For 15 point defects in crystals that contain tin, the distance to the site's neighbours and change in volume per atom were calculated with PBE, using the unnamed code, and the results are collected in the following table.

| crystal | crystal structure | defect | mean distance to neighbours (Å) | change in volume (%) |
|---|---|---|---|---|
| Sn3N4 | P6_3/m | Ge-doped, cell of 28 atoms | 2.4174 | 5.5 |
| Ge7Sn | Amm2 | 14.3% As | 2.5851 | 3.2 |
| Si5Ge3SnC3 | Cm | Sb-doped, cell of 24 atoms | 2.5157 | 2.3 |
| MgGeSnO5 | Amm2 | F-doped, cell of 48 atoms | 2.2012 | 1.7 |
| Si2GeSn | P3m1 | 25% Ga | 2.5160 | 1.7 |
| ScAuSn | half-Heusler | 12.5% Y | 2.8889 | 1.4 |
| Si3GeSnC3 | P3m1 | Sb-doped, cell of 32 atoms | 2.6559 | 1.3 |
| TiSn3O8 | C222 | 11.1% Sb | 2.0737 | 0.9 |
| Ge3Sn | R3m | As-doped, cell of 28 atoms | 2.6521 | 0.9 |
| SnC | P3m1 | N-doped, cell of 24 atoms | 1.5299 | 0.3 |
| Zn2SnO4 | spinel | 12.5% N | 2.0569 | 0.3 |
| Ba2TiSnO6 | Pmm2 | Fe-doped, cell of 40 atoms | 1.9654 | 0.3 |
| ZrPtSn | half-Heusler | Pb-doped, cell of 48 atoms | 2.8296 | 0.3 |
| PtSnSe2S2 | Imm2 | 6.25% Cl | 2.6665 | 0.1 |
| Ag8SnSe6 | Pmn2_1 | Co-doped, cell of 30 atoms | 2.4151 | −2.0 |

Of the crystals listed, Ge-doped Sn3N4 has the largest change in volume per atom, 5.5 %, and Co-doped Ag8SnSe6 the smallest, −2.0 %. Knowing the change in volume per atom of a crystal in this table does not allow a reliable estimate of its distance to the site's neighbours.